For 7 crystals of space group Pm, the formation energy, mean nearest-neighbour distance and density were calculated with PET-OMat-S using UPET 0.3.1. The results are tabulated below. Unlike the other columns, the mean atomic mass followed directly from the formula.

```
crystal     formation energy (eV/atom)  mean nearest-neighbour distance (Å)  density (g/cm³)  mean atomic mass (u)
MgZn3S4                         -0.960                                2.368             3.46                  43.6
AlGa2InP4                       -0.405                                2.403             3.79                  50.6
AlGaIn2As4                      -0.288                                2.536             4.89                  78.3
FeCo2PtB4                       -0.227                                1.983             9.99                  51.5
Nb2PtIrMo4                      -0.214                                2.587            12.26                 119.6
Fe2Co2BC                        -0.003                                1.905             7.30                  42.1
AlAuIr3B7                        0.068                                2.000            11.34                  73.0
```

A higher formation energy tended to go with a higher density in this table. Against this tendency, the density of Fe2Co2BC (7.30 g/cm³) was lower than that of FeCo2PtB4 (9.99 g/cm³), even though Fe2Co2BC had the higher formation energy (-0.003 eV/atom against -0.227 eV/atom). Of the crystals in the table, Nb2PtIrMo4 had the highest density (12.26 g/cm³) and MgZn3S4 the lowest density (3.46 g/cm³).